Crystals that contain indium: effective electron mass, effective hole mass and minimum direct gap

Effective electron mass, effective hole mass and minimum direct gap, calculated with GLLB-SC in GPAW 26.7.0, for 9 crystals that contain indium. Values are below. Relaxation was done separately, with r2SCAN+D3(BJ). The mean atomic mass column comes from the formula, not from the calculations.

| crystal | electron mass (mₑ) | hole mass (mₑ) | minimum direct gap (eV) | mean atomic mass (u) |
|---|---|---|---|---|
| InSe (P-6m2) | 0.116 | 0.22 | 1.012 | 96.9 |
| GaIn3Se4 (P3m1) | 0.122 | 0.24 | 0.974 | 91.3 |
| Ga3InSe4 (Cm) | 0.137 | 0.29 | 1.425 | 80.0 |
| GaInSe2 (P3m1) | 0.131 | 0.30 | 1.174 | 85.6 |
| GaInSe2 (P-6m2) | 0.131 | 0.31 | 1.270 | 85.6 |
| In4SeS3 (P-3m1) | 0.175 | 0.35 | 1.586 | 79.3 |
| Ga3InSe3S (P3m1) | 0.182 | 0.37 | 1.459 | 74.1 |
| Ga3In3Se4S2 (Cm) | 0.172 | 0.37 | 1.563 | 77.8 |
| InTeI (P2_1/c) | 1.292 | 0.57 | 2.006 | 123.1 |

Most crystals here follow one pattern. The larger the effective electron mass, the larger the effective hole mass. A few break it. Compare Ga3InSe4 and GaInSe2 (P-6m2). Ga3InSe4 has the larger effective electron mass, 0.137 mₑ against 0.131 mₑ. But its effective hole mass is smaller, 0.29 mₑ against 0.31 mₑ. The effective hole mass of InTeI is the largest here, 0.57 mₑ. That of InSe is the smallest, 0.22 mₑ.